In this round I calculated distance to the site's neighbours and substitution energy for 10 point defects in crystals that contain tantalum using UPET with PET-MAD-S 1.6, and I list the values here.

| crystal | crystal structure | defect | mean distance to neighbours (Å) | substitution energy (eV) |
|---|---|---|---|---|
| TiTaSi2 | Immm | Sb-doped, cell of 32 atoms | 2.98 | 0.82 |
| TaSi2 | P6_222 | Ge-doped, cell of 27 atoms | 2.85 | 0.48 |
| TaAl3 | I4/mmm | As-doped, cell of 36 atoms | 2.83 | 0.89 |
| TaN | WC type | Mo-doped, cell of 36 atoms | 2.24 | 1.70 |
| TaC | rock salt | Ge-doped, cell of 54 atoms | 2.48 | 3.43 |
| Ta2O5 | Cmmm | Ge-doped, +0.8% biaxial strain in the (001) plane, cell of 42 atoms | 1.94 | 6.50 |
| Ta2NbN3 | P-6 | Pb-doped, cell of 36 atoms | 2.33 | 5.13 |
| HfTa4C5 | C2/m | P-doped, cell of 30 atoms | 2.45 | 1.32 |
| TaCu3Te4 | P-43m | Se-doped, cell of 32 atoms | 2.46 | -0.51 |
| TaNbO5 | Pm | W-doped, cell of 28 atoms | 1.94 | 2.06 |

Broadly, a crystal with a higher substitution energy has a smaller distance to the site's neighbours in these results. I note an exception in Sb-doped TiTaSi2 compared with Se-doped TaCu3Te4: its substitution energy is higher (0.82 eV versus -0.51 eV), while its distance to the site's neighbours is larger (2.98 Å versus 2.46 Å).

The defect energies are for atoms exchanged with the pure elements, and all defects are neutral.